Table of maximum atomic spin moment, density of states near the Fermi level and degree of spin polarisation near the Fermi level for a set of crystals of two elements

Calculations with vdW-DF-cx in SIESTA have now been completed for 14 crystals of two elements, and the table presents the resulting maximum atomic spin moment, density of states near the Fermi level and degree of spin polarisation near the Fermi level. All calculations start from structures that had previously been relaxed with PBEsol. The mean atomic mass is given by the composition and is therefore independent of the calculations reported here.

| crystal | max. spin moment of an atom (μB) | mean atomic mass (u) | DOS within 0.2 eV of the Fermi level (states/eV per atom) | degree of spin polarisation (%) |
|---|---|---|---|---|
| Ni2Pt (P2/m) | 0.7 | 104.16 | 1.620 | 60.9 |
| CoRh (R-3m) | 1.6 | 80.92 | 1.601 | 10.8 |
| Co3Rh (R-3m) | 1.6 | 69.93 | 1.395 | 29.9 |
| CoIr (R-3m) | 1.2 | 125.58 | 1.385 | 4.1 |
| FeCo2 (Cmcm) | 2.2 | 57.90 | 1.296 | 15.4 |
| NiCu (C2/m) | 0.2 | 61.12 | 1.157 | 44.5 |
| Co3Pd (P4/mmm) | 1.7 | 70.80 | 1.148 | 71.7 |
| Co3Cu (P4/mmm) | 1.5 | 60.09 | 1.122 | 69.9 |
| CoCu (R-3m) | 1.5 | 61.24 | 1.030 | 65.0 |
| Co5Pd3 (C2/m) | 1.8 | 76.74 | 1.019 | 73.8 |
| Fe4Ru (Fmmm) | 2.4 | 64.89 | 0.969 | 15.9 |
| CoCu (C2/m) | 1.6 | 61.24 | 0.957 | 62.3 |
| VPt3 (I4/mmm) | 0.5 | 159.05 | 0.906 | 27.0 |
| CoAg (P3m1) | 1.7 | 83.40 | 0.595 | 48.2 |

The maximum atomic spin moment ranges from 0.2 μB for NiCu to 2.4 μB for Fe4Ru. The values of mean atomic mass and maximum atomic spin moment do not appear to be related in any systematic way here. For the 10 entries that contain cobalt, the mean maximum atomic spin moment amounts to 1.6 μB, as against 0.9 μB for the remainder.